Table of density and mean nearest-neighbour distance for crystals that contain yttrium

For this part of the report, 11 crystals that contain yttrium were calculated with MACE-MPA-0+D3(BJ) in MACE, and their density and mean nearest-neighbour distance are given in the table. No calculation was needed for the mean atomic mass, as it was obtained from the formula of each crystal.

\begin{tabular}{lrrrr}
\hline
crystal & structure & density (g/cm³) & mean atomic mass (u) & mean nearest-neighbour distance (Å) \\
\hline
NaY2CuS4 & Cmcm & 3.90 & 49 & 2.5375 \\
YSc6N7 & C2/m & 4.63 & 33 & 2.2260 \\
YAlO3 & cubic perovskite & 5.44 & 33 & 1.9952 \\
CsYCdSe3 & Cmcm & 5.14 & 95 & 2.8318 \\
Ba2YTaO6 & Fm-3m & 6.94 & 64 & 2.2292 \\
Y3InN4 & C2/c & 6.49 & 55 & 2.3911 \\
YScNb2O8 & P2 & 5.07 & 37 & 1.9706 \\
Y4AsClO4 & P2/m & 5.14 & 53 & 2.3694 \\
Y3InN4 & Cmmm & 6.49 & 55 & 2.3885 \\
YInN2 & I4\_1/amd & 7.07 & 58 & 2.3144 \\
YScAl2N4 & P4mm & 4.60 & 30 & 1.9729 \\
\hline
\end{tabular}

The largest mean nearest-neighbour distance in the table was found for CsYCdSe3, at 2.8318 Å, while the smallest mean nearest-neighbour distance was that of YScNb2O8, at 1.9706 Å. When the crystals were compared, those with a larger mean nearest-neighbour distance mostly also had a higher mean atomic mass. The trend was broken by NaY2CuS4 and Ba2YTaO6: although the mean nearest-neighbour distance of NaY2CuS4 (2.5375 Å) was larger than that of Ba2YTaO6 (2.2292 Å), its mean atomic mass (49 u) was lower than that of Ba2YTaO6 (64 u). YSc6N7 (2.2260 Å) and Ba2YTaO6 (2.2292 Å) were nearly matched in mean nearest-neighbour distance, but not in mean atomic mass, where YSc6N7 had 33 u and Ba2YTaO6 had 64 u.

It should be kept in mind that calculations of this kind cannot tell whether every one of these crystals can be made. Some have only been proposed on paper.